The table below holds the mean nearest-neighbour distance and minimum direct gap of 15 crystals of space group Pnma. All values were calculated with r2SCAN in VASP.

| crystal | mean nearest-neighbour distance (Å) | minimum direct gap (eV) |
|---|---|---|
| CdTiO3 | 2.03 | 2.6 |
| YGaO3 | 2.03 | 4.7 |
| NaSbO3 | 2.04 | 2.1 |
| PbZrO3 | 2.19 | 3.2 |
| TaCuS3 | 2.28 | 0.6 |
| FeSb2S4 | 2.37 | 1.0 |
| NbTlS3 | 2.51 | 0.7 |
| SnS | 2.63 | 1.5 |
| BaSi2 | 2.73 | 1.2 |
| Cs2O | 2.74 | 2.2 |
| TlAgSe | 2.86 | 0.9 |
| TlPbCl3 | 2.95 | 3.5 |
| KPbBr3 | 3.08 | 3.8 |
| RbPbBr3 | 3.09 | 3.3 |
| CsPbBr3 | 3.12 | 3.4 |

The minimum direct gap of YGaO3, 4.7 eV, is the largest in the table, and that of TaCuS3, 0.6 eV, is the smallest. No clear relation between mean nearest-neighbour distance and minimum direct gap emerges from the table. The mean nearest-neighbour distance hardly separates YGaO3 from NaSbO3, at 2.03 Å and 2.04 Å, while the minimum direct gap does, at 4.7 eV and 2.1 eV.